For 14 crystals of space group P4/mmm, the densities were calculated with MACE-MPA-0 using MACE. The results are collected in the following table. The mean atomic mass requires no calculation of the crystal, as it is fixed by the chemical formula.

| crystal | density (g/cm³) | mean atomic mass (u) |
|---|---|---|
| Al7GaN8 | 4.53 | 23 |
| InTlBi2 | 9.84 | 184 |
| KCu4S3 | 4.52 | 49 |
| NbCo6Mo | 9.34 | 68 |
| ScAgSe2 | 5.96 | 78 |
| Mg2ScNbO6 | 3.62 | 28 |
| Nb2SnPb3O9 | 8.46 | 71 |
| La2AlGaSe6 | 5.83 | 85 |
| Mg2ZnGeO4 | 4.75 | 31 |
| Ba2LaTaO6 | 6.72 | 69 |
| Al4CoPtRu2 | 8.78 | 71 |
| Sr2CuTeO2 | 5.54 | 66 |
| BaHfGa2O6 | 7.80 | 55 |
| Sr2VSbO6 | 5.60 | 44 |

The highest density in the table belongs to InTlBi2 (9.84 g/cm³), the lowest to Mg2ScNbO6 (3.62 g/cm³). There is a general tendency for the density to be higher in crystals with a higher mean atomic mass. One departure from the trend concerns La2AlGaSe6 and NbCo6Mo. With a mean atomic mass of 85 u, La2AlGaSe6 lies above NbCo6Mo at 68 u, but its density, 5.83 g/cm³, is lower than that of NbCo6Mo, 9.34 g/cm³. That La2AlGaSe6 is less dense than NbCo6Mo while having heavier atoms is explained by the space these atoms take up. The volume per atom is 24.2 Å³, compared with 12.0 Å³ for NbCo6Mo. For NbCo6Mo and Ba2LaTaO6, the mean atomic mass values of 68 u and 69 u are nearly equal, whereas the density values of 9.34 g/cm³ and 6.72 g/cm³ are not.

The calculations give no indication of whether each of these crystals can be produced. Some of them have so far been described only in theory.